Computed minimum direct gap and effective electron mass across crystals of three elements

For 7 crystals of three elements, the table gives the minimum direct gap and effective electron mass. These are calculated values, obtained with vdW-DF-C09 in SIESTA 5.4.2. Be aware that the structures were not relaxed with the same method. The relaxation was done earlier with PBE+D3(BJ).

```
crystal   structure  minimum direct gap (eV)  electron mass (mₑ)
Mg4AsI5      I4/mmm                    1.248               0.319
WMoS4           R3m                    1.604               0.594
InSb3S6         R3m                    0.423               0.225
Ca4AsI5      I4/mmm                    2.024               0.406
Sb4Te3S3         Cm                    0.577               0.281
WSeS          P-3m1                    1.074               0.439
AlB3N4         Pmm2                    2.756               0.811
```

The largest effective electron mass in the table belongs to AlB3N4, at 0.811 mₑ. At the other end, InSb3S6 has the smallest effective electron mass, at 0.225 mₑ. The effective electron mass mostly follows the minimum direct gap. Crystals whose minimum direct gap is larger generally show a larger effective electron mass. A case that breaks the pattern is Mg4AsI5. Its minimum direct gap of 1.248 eV is larger than the 1.074 eV of WSeS, and yet its effective electron mass, at 0.319 mₑ, is smaller than the 0.439 mₑ of WSeS.